Crystals of two elements: degree of spin polarisation near the Fermi level, maximum atomic spin moment and Fermi velocity

We calculated the degree of spin polarisation near the Fermi level, maximum atomic spin moment and Fermi velocity of 7 crystals of two elements with PBEsol, using VASP, and collected the results in the table below. Before these calculations, all structures were relaxed with PBE. We list the mean atomic mass for reference. It is taken from the formula rather than computed.

| crystal | structure | mean atomic mass (u) | degree of spin polarisation (%) | max. spin moment of an atom (μB) | mean Fermi velocity (×10⁵ m/s) |
|---|---|---|---|---|---|
| MnW | R-3m | 119 | 11 | 1.569 | 4.128 |
| FeB | Cmcm | 33 | 42 | 1.381 | 2.848 |
| Ag2Ru | antifluorite | 106 | 45 | 1.691 | 2.662 |
| FeO | P4_2/mmc | 36 | 69 | 2.093 | 1.656 |
| NiPd | R-3m | 83 | 83 | 0.808 | 2.752 |
| MnW | Cmmm | 119 | 39 | 1.566 | 4.484 |
| MnB | Cmcm | 33 | 5 | 1.809 | 3.140 |

Of all the crystals listed, NiPd has the highest degree of spin polarisation near the Fermi level at 83 %, while MnB has the lowest at 5 %. Crystals with a higher degree of spin polarisation near the Fermi level tend to have a lower Fermi velocity, though not in every case. For MnW (Cmmm) against MnB it works the other way: the higher degree of spin polarisation near the Fermi level belongs to MnW (Cmmm) (39 % against 5 %), but the Fermi velocity of MnW (Cmmm) is higher (4.484 ×10⁵ m/s against 3.140 ×10⁵ m/s).